Here you find 12 crystals of space group C2 with their density and minimum optical phonon frequency, each calculated with GFN1-xTB in tblite 0.8.0.

```
crystal    density (g/cm³)  min. optical phonon at Γ (cm⁻¹)
AlB5P3N3              2.02                           -136.7
Al5As2P3              2.93                            103.2
Al2AsP                3.09                             71.9
AlGa2As2P             4.23                             64.6
Al5Ga2As7             4.25                             65.8
Ga2AsP                4.39                             66.8
Al3Ga4As7             4.57                             61.4
Si3Ge5Sn2             4.60                             56.2
In7As2P5              4.88                             49.3
In5As2P3              5.00                             50.6
SiGe4Sn               5.40                             42.6
ZrTi5C2N2             5.49                            134.2
```

The minimum optical phonon frequency ranges from -136.7 cm⁻¹ for AlB5P3N3 up to 134.2 cm⁻¹ for ZrTi5C2N2. Knowing the density of a crystal here tells you little about its minimum optical phonon frequency.

Look for negative values in the frequency column. The table lists imaginary frequencies as negative numbers, and any such entry means that the structure is unstable in this form.